Films with (010) faces that contain tin compared by ionisation energy, electron affinity and band gap

The table lists the ionisation energy, electron affinity and band gap of 7 films with (010) faces that contain tin, all calculated with PW91 in GPAW. The structures come from an earlier relaxation with PBEsol.

```
crystal          crystal structure                     film  ionisation energy (eV)  electron affinity (eV)  band gap (eV)
GeSnO4(010)                   Cmmm                   13.1 Å                    7.37                     6.5          0.868
SnSiO4(010)                   Cmmm                   12.9 Å                    7.19                     5.8          1.408
MgZn2SnO4(010)                   –  11 Å, Sn at the surface                    5.39                     3.3          2.116
Si3Ge2Sn(010)                 Imm2          6.0 Å, H-capped                    4.58                     3.5          1.086
Si3GeSn2(010)                 Imm2          8.3 Å, H-capped                    4.36                     3.6          0.771
Si5Sn(010)                    Imm2         11.9 Å, H-capped                    4.36                     3.7          0.613
SnPb2TeSe2(010)               Immm                   13.1 Å                    3.91                     3.5          0.437
```

Where the band gap is larger, the ionisation energy tends to be higher too. Compare MgZn2SnO4(010) and GeSnO4(010). The band gap of MgZn2SnO4(010) is larger, 2.116 eV against 0.868 eV, but its ionisation energy is lower: 5.39 eV against 7.37 eV. MgZn2SnO4(010) has the largest band gap in the table, 2.116 eV, and SnPb2TeSe2(010) has the smallest band gap, 0.437 eV. If we take the 3 crystals that contain oxygen, their band gap averages 1.464 eV. The rest average 0.727 eV.